For 7 crystals of space group Pm-3n, the densities of states near the Fermi level were computed at the LDA level with FLEUR MaX-R8.1. The table gives the results. Before these calculations, all structures were relaxed with a different method, r2SCAN. No calculation was needed for the mean atomic mass, which follows from the formula.

| crystal | DOS within 0.2 eV of the Fermi level (states/eV per atom) | mean atomic mass (u) |
|---|---|---|
| Fe3As | 0.738 | 61 |
| Zr3Au | 1.111 | 118 |
| V3Ni | 1.508 | 53 |
| V3Si | 1.559 | 45 |
| V3Ge | 1.583 | 56 |
| V3Pd | 1.645 | 65 |
| V3Cu | 1.808 | 54 |

In these data, the density of states near the Fermi level does not follow the mean atomic mass in any clear way. V3Cu reaches the highest density of states near the Fermi level in the table (1.808 states/eV per atom), while Fe3As has the lowest (0.738 states/eV per atom).